Point defects in crystals that contain oxygen, outward shift of the neighbours, maximum shift of a host atom and gap between filled and empty levels

Below are outward shift of the neighbours, maximum shift of a host atom and gap between filled and empty levels of 16 point defects in crystals that contain oxygen, calculated with PBE using GPAW.

| crystal | crystal structure | defect | mean outward shift of neighbours (Å) | max. shift of a host atom (Å) | gap between filled and empty levels (eV) |
|---|---|---|---|---|---|
| SiO2 | I-4 | O vacancy (site 2 of 2), cell of 35 atoms | -0.3 | 0.923 | 5.29 |
| Si2GeO6 | C2 | Si-on-Ge antisite, cell of 36 atoms | -0.1 | 0.171 | 4.57 |
| ZrHfGe2O8 | I-4 | Zr-on-Ge antisite (site 2 of 2), cell of 24 atoms | 0.2 | 0.175 | 3.94 |
| AlInCu2O4 | P2/m | O vacancy (next to 1 Al and 1 Cu), −0.8% biaxial strain in the (001) plane, cell of 31 atoms | 0.0 | 0.436 | 1.55 |
| SiGe2SnO8 | Cmm2 | O vacancy (next to 2 Ge and 1 Si), cell of 23 atoms | 0.0 | 0.526 | 1.44 |
| SiSn3O8 | Cmmm | O vacancy (next to 3 Sn), cell of 23 atoms | -0.1 | 0.156 | 1.39 |
| Ta2O5 | Pbam | O vacancy (site 3 of 3), cell of 27 atoms | -0.2 | 0.469 | 1.04 |
| HfTiO4 | P2_1/m | Ti vacancy, cell of 23 atoms | 0.0 | 1.113 | 0.81 |
| NaTeH6O6F | R3 | H vacancy (site 1 of 2), cell of 29 atoms | 0.2 | 0.177 | 0.80 |
| Ta3NbO10 | Amm2 | O vacancy (site 4 of 6), cell of 27 atoms | 0.4 | 0.789 | 0.55 |
| PdSeO3 | – | Se vacancy, sheet, cell of 19 atoms | -0.2 | 0.757 | 0.39 |
| ZrHfTi2O8 | I-4m2 | Ti vacancy (site 2 of 2), cell of 35 atoms | 0.2 | 0.326 | 0.23 |
| La5YO9 | P3m1 | La vacancy (site 5 of 5), cell of 44 atoms | 0.3 | 0.704 | 0.00 |
| BaO | rock salt | Ba vacancy, cell of 31 atoms | 0.3 | 0.256 | 0.00 |
| PbCO4 | I4_1md | Pb vacancy, cell of 23 atoms | 0.4 | 0.737 | 0.00 |
| YScB2O6 | R-3 | Y vacancy, cell of 39 atoms | 0.2 | 0.156 | 0.00 |

The maximum shift of a host atom says little about the gap between filled and empty levels here.